Lattice parameter a and density in crystals of space group Pmmm that contain tin

Values of lattice parameter a and density are given for 14 crystals of space group Pmmm that contain tin. All were obtained from r2SCAN+rVV10 calculations performed with the unnamed code.

```json
[
  {"crystal": "Ni5Cu4Pd3Sn4", "a (Å)": 3.764, "density (g/cm³)": 10.13},
  {"crystal": "BaSrHfSnO6", "a (Å)": 4.122, "density (g/cm³)": 7.40},
  {"crystal": "CuPd2Sn", "a (Å)": 3.941, "density (g/cm³)": 10.80},
  {"crystal": "CuAgPdSn", "a (Å)": 3.746, "density (g/cm³)": 10.30},
  {"crystal": "Ge3SnO8", "a (Å)": 2.955, "density (g/cm³)": 6.46},
  {"crystal": "NiCuAgSn", "a (Å)": 3.453, "density (g/cm³)": 9.82},
  {"crystal": "Sn4Se3S", "a (Å)": 4.196, "density (g/cm³)": 5.90},
  {"crystal": "CoCuAgSn", "a (Å)": 3.493, "density (g/cm³)": 9.95},
  {"crystal": "SrHfSnPbO6", "a (Å)": 4.103, "density (g/cm³)": 8.38},
  {"crystal": "ZrHfSn2O8", "a (Å)": 3.212, "density (g/cm³)": 7.12},
  {"crystal": "Ti2ZnSn", "a (Å)": 2.932, "density (g/cm³)": 6.85},
  {"crystal": "Ni7Cu4PdSn4", "a (Å)": 3.675, "density (g/cm³)": 9.85},
  {"crystal": "CuAgAuSn", "a (Å)": 4.039, "density (g/cm³)": 11.86},
  {"crystal": "SrCaHfSnO6", "a (Å)": 4.073, "density (g/cm³)": 6.47}
]
```

The lattice parameter a does not vary in any consistent way with the density among these crystals. Ge3SnO8 and SrCaHfSnO6 differ little in density, 6.46 g/cm³ compared with 6.47 g/cm³, but considerably in lattice parameter a, 2.955 Å compared with 4.073 Å.

Some of the crystals considered exist only on paper, and calculations of this type do not show whether all of them can be produced.